## Computed values for crystals that contain titanium: formation energy and maximum zone-centre phonon frequency without LO shift

The following data cover 13 crystals that contain titanium. Their formation energy and maximum zone-centre phonon frequency without LO shift were calculated with SevenNet-0, using SevenNet. Mean atomic masses are taken from the formulae and do not come from the calculations.

| crystal | structure | formation energy (eV/atom) | mean atomic mass (u) | max. phonon at Γ, no LO shift (cm⁻¹) |
|---|---|---|---|---|
| TiFeCoNi | P4mm | -0.2125 | 55.3 | 260.5 |
| HfTiTaCo9 | P4mm | -0.2626 | 78.1 | 242.6 |
| TiWSi4 | Amm2 | -0.4326 | 57.3 | 354.5 |
| Ti3WSi8 | Amm2 | -0.4515 | 46.0 | 376.6 |
| TiTa2Nb2MoN6 | P-6 | -0.8603 | 64.6 | 565.7 |
| Ti3TaC4 | Pm-3m | -0.8979 | 46.6 | 640.0 |
| Hf2Ti2VN5 | R3m | -1.5878 | 57.4 | 537.7 |
| TiPbSeO2 | Pmm2 | -1.7349 | 73.2 | 812.6 |
| TiSnPb2O6 | P4mm | -1.8881 | 67.7 | 813.5 |
| TiNbO4 | P-4m2 | -2.6501 | 34.1 | 553.2 |
| CaTi2PbO6 | I-42m | -2.7363 | 43.9 | 769.5 |
| Ba2NaLaTi4O12 | P4/mmm | -3.0871 | 41.0 | 781.4 |
| BaCa2Ti3O9 | Cmmm | -3.1184 | 33.7 | 793.8 |

There is a general tendency for a higher maximum zone-centre phonon frequency without LO shift to be accompanied by a lower formation energy. TiPbSeO2 is an exception: its maximum zone-centre phonon frequency without LO shift is higher than that of CaTi2PbO6 (812.6 cm⁻¹ against 769.5 cm⁻¹), yet its formation energy is higher (-1.7349 eV/atom against -2.7363 eV/atom). For the 6 crystals that contain oxygen, the maximum zone-centre phonon frequency without LO shift averages 754.0 cm⁻¹. The remaining entries average 425.4 cm⁻¹.